**Exercise on crystals of space group P4/mmm: Fermi velocities**

For this exercise we calculated the Fermi velocities of 15 crystals of space group P4/mmm with rSCAN, using GPAW, and collected the results in the table. Before the calculations, all structures were relaxed with a different method, r2SCAN. The mean atomic mass in the table is not a result of the calculations. It follows from the formula alone.

```json
[
  {"crystal": "TiAl", "mean atomic mass (u)": 37.42, "mean Fermi velocity (×10⁵ m/s)": 4.09},
  {"crystal": "ZrNbCN", "mean atomic mass (u)": 52.54, "mean Fermi velocity (×10⁵ m/s)": 8.12},
  {"crystal": "HfNbCN", "mean atomic mass (u)": 74.35, "mean Fermi velocity (×10⁵ m/s)": 8.48},
  {"crystal": "TiRh", "mean atomic mass (u)": 75.39, "mean Fermi velocity (×10⁵ m/s)": 3.54},
  {"crystal": "NbAlRu2", "mean atomic mass (u)": 80.51, "mean Fermi velocity (×10⁵ m/s)": 4.49},
  {"crystal": "HfTaB2", "mean atomic mass (u)": 95.27, "mean Fermi velocity (×10⁵ m/s)": 8.21},
  {"crystal": "HfTaC2", "mean atomic mass (u)": 95.87, "mean Fermi velocity (×10⁵ m/s)": 8.56},
  {"crystal": "NbRu", "mean atomic mass (u)": 96.99, "mean Fermi velocity (×10⁵ m/s)": 4.74},
  {"crystal": "NbRh", "mean atomic mass (u)": 97.91, "mean Fermi velocity (×10⁵ m/s)": 6.28},
  {"crystal": "NbAg", "mean atomic mass (u)": 100.39, "mean Fermi velocity (×10⁵ m/s)": 5.15},
  {"crystal": "HfTaSi2", "mean atomic mass (u)": 103.90, "mean Fermi velocity (×10⁵ m/s)": 5.36},
  {"crystal": "Cd2TeSe", "mean atomic mass (u)": 107.85, "mean Fermi velocity (×10⁵ m/s)": 4.18},
  {"crystal": "TaVRu2", "mean atomic mass (u)": 108.51, "mean Fermi velocity (×10⁵ m/s)": 3.67},
  {"crystal": "HfTaGe2", "mean atomic mass (u)": 126.17, "mean Fermi velocity (×10⁵ m/s)": 5.32},
  {"crystal": "Hg2TeS", "mean atomic mass (u)": 140.21, "mean Fermi velocity (×10⁵ m/s)": 6.41}
]
```

No crystal in the table exceeds HfTaC2 in Fermi velocity (8.56 ×10⁵ m/s), and none falls below TiRh (3.54 ×10⁵ m/s). For these crystals, the Fermi velocity and the mean atomic mass appear to vary independently of each other. Consider HfTaC2 8.56 ×10⁵ m/s, HfTaSi2 5.36 ×10⁵ m/s, HfTaGe2 5.32 ×10⁵ m/s. Only one element changes, down a group, and the Fermi velocity goes down at every step. ZrNbCN (8.12 ×10⁵ m/s) and HfTaB2 (8.21 ×10⁵ m/s) are close in Fermi velocity, yet they stand well apart in mean atomic mass, at 52.54 u and 95.27 u.